Calculated mean nearest-neighbour distance and surface energy of films with (010) faces that contain silicon

The table below lists the mean nearest-neighbour distance and surface energy of 17 films with (010) faces that contain silicon, which I calculated with MACE-MPA-0 in MACE.

```
crystal         crystal structure    film  mean nearest-neighbour distance (Å)  surface energy (J/m²)
Ti2SiGe(010)                 Cmmm   8.6 Å                               2.6101                  1.043
TiSi(010)                    Cmmm  10.5 Å                               2.6102                  1.226
TiPdSi2(010)               Pmc2_1   4.8 Å                               2.4322                  1.357
TaWSi2Ge2(010)               Amm2   4.6 Å                               2.5794                  1.362
Ni3PdSiGe(010)             P2_1/m   3.8 Å                               2.3529                  1.582
NiPdSi2(010)               Pmc2_1  17.8 Å                               2.3479                  1.663
Al2SiGeO7(010)                 Cm  11.8 Å                               1.7264                  1.664
CoCuSi2(010)               Pmn2_1  10.4 Å                               2.2889                  1.673
CoPtSi2(010)               Pmc2_1  17.7 Å                               2.2848                  1.893
TiVSi4(010)                  Amm2   5.2 Å                               2.4634                  1.908
HfTiSi4(010)                 Amm2   5.4 Å                               2.4954                  2.040
TaWSi4(010)                  Cmmm   4.0 Å                               2.5251                  2.068
Ni2Si(010)                   Pnma   5.6 Å                               2.3141                  2.121
ZrTiSi2(010)               Pmn2_1   6.7 Å                               2.4947                  2.212
W3Mo2Si10(010)               Fmmm   7.9 Å                               2.5662                  2.308
HfMoSi(010)                  Pnma   3.5 Å                               2.5639                  2.337
NiIrSi2(010)               Pmc2_1  17.9 Å                               2.3210                  2.414
```

Here mean nearest-neighbour distance and surface energy do not follow each other in any obvious way. I find the largest mean nearest-neighbour distance for TiSi(010), at 2.6102 Å, and the smallest for Al2SiGeO7(010), at 1.7264 Å. For TaWSi2Ge2(010) and W3Mo2Si10(010) the mean nearest-neighbour distance is nearly the same, 2.5794 Å and 2.5662 Å, whereas the surface energy is clearly different, 1.362 J/m² and 2.308 J/m².